**Distance to the site's neighbours and change in volume per atom in point defects in crystals that contain oxygen**

Here we look at 6 point defects in crystals that contain oxygen. The table shows their distance to the site's neighbours and change in volume per atom. We calculated these values with PET-OMAD-S+D3(BJ), using UPET.

\begin{tabular}{lrrrr}
\hline
crystal & crystal structure & defect & mean distance to neighbours (Å) & change in volume (\%) \\
\hline
LiAlO2 & P4\_12\_12 & 12.5\% Mg & 1.9808 & 2.3 \\
Cu2O & Pn-3m & 12.5\% N & 1.7828 & -0.4 \\
GaInO3 & R-3 & 12.5\% Si & 1.8318 & -1.1 \\
Ca3SiO & Imma & 25\% N & 2.2885 & 1.2 \\
Mg5ZnO6 & C2/m & Al-doped, cell of 24 atoms & 1.9812 & 0.2 \\
Bi2S2O & P4/nmm & 25\% Te & 3.0151 & 8.9 \\
\hline
\end{tabular}

Let us start with the distance to the site's neighbours. Bi2S2O with 25% Te has the largest distance to the site's neighbours in the table, at 3.0151 Å. Cu2O with 12.5% N has the smallest, at 1.7828 Å. There is a tendency in the table. Crystals with a larger change in volume per atom generally show a larger distance to the site's neighbours. It holds for most crystals, but not necessarily for all. Not every crystal follows this trend. Compare LiAlO2 with 12.5% Mg with Ca3SiO with 25% N. LiAlO2 with 12.5% Mg has the larger change in volume per atom of the two, 2.3 % against 1.2 %. Yet its distance to the site's neighbours is smaller, 1.9808 Å against 2.2885 Å.